**Crystals that contain niobium and their formation energy and density of states near the Fermi level**

Below are 8 crystals that contain niobium with their formation energy and density of states near the Fermi level. The values come from calculations with PBEsol, run in VASP. The mean atomic mass is not a calculated result. It follows from the formula.

| crystal | structure | formation energy (eV/atom) | DOS within 0.2 eV of the Fermi level (states/eV per atom) | mean atomic mass (u) |
|---|---|---|---|---|
| TaNbMo4 | F-43m | 0.08 | 1.154 | 110 |
| NbPt2Mo | Pmm2 | -0.53 | 0.516 | 145 |
| NbWO5 | I4mm | -2.28 | 0.274 | 51 |
| Ta2NbN3 | P-62m | -1.37 | 0.126 | 83 |
| Nb3VN4 | P-6m2 | -1.31 | 0.275 | 48 |
| La2NbZnO6 | P4/mmm | -2.77 | 0.378 | 53 |
| Ti4NbN5 | Immm | -1.81 | 0.433 | 35 |
| Ti2Ta2NbRu5 | P4/mmm | -0.47 | 0.624 | 106 |

The formation energy and the density of states near the Fermi level tend to rise together. A higher formation energy mostly goes with a higher density of states near the Fermi level. The tendency does not hold for Ta2NbN3 and La2NbZnO6. The formation energy of Ta2NbN3 is higher (-1.37 eV/atom, against -2.77 eV/atom for La2NbZnO6). Its density of states near the Fermi level is lower (0.126 states/eV per atom, against 0.378 states/eV per atom). Compare also Nb3VN4 with Ti4NbN5. Nb3VN4 has the higher formation energy of the two (-1.31 eV/atom and -1.81 eV/atom). Even so, the density of states near the Fermi level of Nb3VN4 is lower: 0.275 states/eV per atom, against 0.433 states/eV per atom for Ti4NbN5. The 3 crystals that contain nitrogen have a mean density of states near the Fermi level of 0.278 states/eV per atom. The others have a mean of 0.589 states/eV per atom.